Table of band gap, surface energy, work function and mean nearest-neighbour distance, films with (10-10) faces that contain sulfur

For 7 films with (10-10) faces that contain sulfur, the band gap, surface energy, work function and mean nearest-neighbour distance were calculated with PBEsol using VASP. The results are collected in the following table.

| crystal | crystal structure | film | band gap (eV) | surface energy (J/m²) | work function (eV) | mean nearest-neighbour distance (Å) |
|---|---|---|---|---|---|---|
| BaTaS3(10-10) | P6_3/mmc | 17.7 Å | 0.00 | 0.3 | 3.063 | 2.63 |
| HgS(10-10) | P6_3mc | 10.8 Å | 0.00 | 0.3 | 5.068 | 2.44 |
| NiS(10-10) | NiAs type | 5.9 Å | 0.00 | 0.5 | 5.403 | 2.27 |
| MnCoS2(10-10) | P-3m1 | 8.5 Å | 0.00 | 0.7 | 5.121 | 2.23 |
| CoNiS2(10-10) | P-3m1 | 8.7 Å | 0.00 | 0.7 | 5.331 | 2.24 |
| TiS(10-10) | NiAs type | 5.6 Å | 0.00 | 1.2 | 3.933 | 2.39 |
| Hf3Sb2S3(10-10) | P-62m | 12.5 Å | 0.00 | 1.3 | 4.411 | 2.52 |

BaTaS3(10-10) shows the largest mean nearest-neighbour distance, 2.63 Å, whereas MnCoS2(10-10) shows the smallest, 2.23 Å. There is a general tendency for the mean nearest-neighbour distance to be smaller in crystals whose work function is larger. Comparing NiS(10-10) with MnCoS2(10-10) gives a counterexample. The work function is larger for NiS(10-10) (5.403 eV against 5.121 eV), while the mean nearest-neighbour distance is larger (2.27 Å against 2.23 Å).